Linear thermal expansion coefficient at 300 K and effective electron mass of crystals of space group I-42d

Here you find 9 crystals of space group I-42d, each with its linear thermal expansion coefficient at 300 K and effective electron mass. These numbers come from PBEsol calculations run in Quantum ESPRESSO 7.5.

| crystal | linear thermal expansion at 300 K (×10⁻⁶/K) | electron mass (mₑ) |
|---|---|---|
| GaInN2 | 3.7 | 0.1 |
| AlCuTe2 | 6.8 | 0.1 |
| MgGeN2 | 3.9 | 0.2 |
| LiGaSe2 | 10.1 | 0.2 |
| CuPN2 | 6.5 | 0.4 |
| LiPN2 | 7.0 | 0.4 |
| LiGaTe2 | 9.2 | 0.5 |
| SiS2 | 10.2 | 0.5 |
| SiSe2 | 11.0 | 0.5 |

The linear thermal expansion coefficient at 300 K is largest for SiSe2 (11.0 ×10⁻⁶/K) and smallest for GaInN2 (3.7 ×10⁻⁶/K). In most cases, the crystal with the larger effective electron mass also has the larger linear thermal expansion coefficient at 300 K. This does not hold for MgGeN2 and AlCuTe2. The effective electron mass of MgGeN2 is larger (0.2 mₑ against 0.1 mₑ), but its linear thermal expansion coefficient at 300 K of 3.9 ×10⁻⁶/K is smaller than the 6.8 ×10⁻⁶/K of AlCuTe2.